For 15 crystals of three elements, the Young's modulus, elastic constant C11 and elastic constant C13 given here were obtained from calculations with r2SCAN, performed in VASP.

| crystal | structure | Young's modulus (GPa) | C11 (GPa) | C13 (GPa) |
|---|---|---|---|---|
| CdHgS2 | P-4m2 | 43.4 | 87 | 53.97 |
| Al2GaSb3 | I-4m2 | 82.9 | 106 | 39.37 |
| Ca4Bi2O | I4/mmm | 82.8 | 103 | 26.67 |
| MgPbP2 | I-42d | 65.7 | 75 | 44.54 |
| Cd2TeS | P3m1 | 40.6 | 69 | 33.30 |
| K2PdCl4 | P4/mmm | 23.0 | 34 | 8.54 |
| Sn2SbBr | P-6m2 | 38.7 | 51 | 27.91 |
| CdSnP2 | I-42d | 82.0 | 93 | 52.26 |
| GaInN2 | P3m1 | 190.9 | 259 | 96.34 |
| Hg6Se5S | R3 | 36.8 | 68 | 35.83 |
| PbTiO3 | P4mm | 105.1 | 238 | 71.98 |
| Si6SnPb | R3m | 116.5 | 144 | 35.02 |
| AuPd2Sn | P4/mmm | 94.8 | 191 | 142.00 |
| CdCoO2 | P4/mmm | 163.5 | 281 | 105.82 |
| SrCaO2 | P4/mmm | 168.8 | 192 | 52.39 |

Crystals with a higher elastic constant C13 generally have a higher elastic constant C11 as well, although the relation is not strict. CdHgS2 and Si6SnPb do not follow the tendency. The elastic constant C13 is 53.97 GPa for CdHgS2 and 35.02 GPa for Si6SnPb, so higher for CdHgS2, while the elastic constant C11 of CdHgS2 (87 GPa) is lower than that of Si6SnPb (144 GPa). The highest elastic constant C13 in the table belongs to AuPd2Sn, with 142.00 GPa. The lowest elastic constant C13 is that of K2PdCl4, with 8.54 GPa. For CdSnP2 the elastic constant C13 is 52.26 GPa and for SrCaO2 it is 52.39 GPa, almost the same value, while the elastic constant C11 amounts to 93 GPa for the former and 192 GPa for the latter.